**A table of elastic constant C44, minimum optical phonon frequency, elastic constant C11 and elastic constant C12 for crystals of space group P4mm that contain oxygen**

We calculated the elastic constant C44, minimum optical phonon frequency, elastic constant C11 and elastic constant C12 of 7 crystals of space group P4mm that contain oxygen with SevenNet-l3i5+D3(BJ), using SevenNet, and collected the results in the table.

```
crystal    C44 (GPa)  min. optical phonon at Γ (cm⁻¹)  C11 (GPa)  C12 (GPa)
LuScBr2O2       9.87                            44.19     155.16       44.0
Li2TaNbO6      34.39                            51.78     306.17       44.9
NaTi2BiO6      34.56                            74.45     227.39       60.1
TiSnO3         26.43                            63.67     154.00       70.7
AgBiO2         14.26                            89.55      59.80       94.7
HfTiPb2O6      38.56                            38.99     254.65       95.4
AgSbO2          6.76                            81.84      59.36       96.3
```

Start with the extremes: the minimum optical phonon frequency is highest for AgBiO2, at 89.55 cm⁻¹, and lowest for HfTiPb2O6, at 38.99 cm⁻¹. Crystals with a higher elastic constant C11 mostly have a lower minimum optical phonon frequency. An exception is Li2TaNbO6: its elastic constant C11 is higher than that of LuScBr2O2 (306.17 GPa against 155.16 GPa), yet its minimum optical phonon frequency is higher (51.78 cm⁻¹ against 44.19 cm⁻¹).